Listed: density of states near the Fermi level and net spin moment per atom of 9 films with (11-20) faces that contain cobalt. All values were calculated with LDA in SIESTA 5.4.2. Relaxation of the structures had been done with PBEsol in advance.

| crystal | crystal structure | film | DOS within 0.2 eV of the Fermi level (states/eV per atom) | net moment per atom (μB) |
|---|---|---|---|---|
| Al3Co(11-20) | R-3m | 8.4 Å | 0.76 | 0.1 |
| CoPtO2(11-20) | R-3m | 7.0 Å | 0.63 | 0.2 |
| AlCo(11-20) | WC type | 5.4 Å | 0.98 | 0.3 |
| CoRu(11-20) | R-3m | 7.7 Å | 1.62 | 0.6 |
| ZnCoSO(11-20) | P3m1 | 3.4 Å | 0.99 | 0.7 |
| CoAg(11-20) | WC type | 9.3 Å | 1.26 | 0.8 |
| CoPd(11-20) | R-3m | 9.2 Å | 1.30 | 1.1 |
| CoRh(11-20) | WC type | 5.2 Å | 1.69 | 1.3 |
| FeCoNi(11-20) | P3m1 | 4.9 Å | 1.32 | 1.7 |

- CoRh(11-20) has the highest density of states near the Fermi level (1.69 states/eV per atom) and CoPtO2(11-20) the lowest density of states near the Fermi level (0.63 states/eV per atom).
- Crystals with a larger net spin moment per atom mostly have a higher density of states near the Fermi level as well.
- An exception is CoAg(11-20): its net spin moment per atom is larger than that of CoRu(11-20) (0.8 μB against 0.6 μB), yet its density of states near the Fermi level is lower (1.26 states/eV per atom against 1.62 states/eV per atom).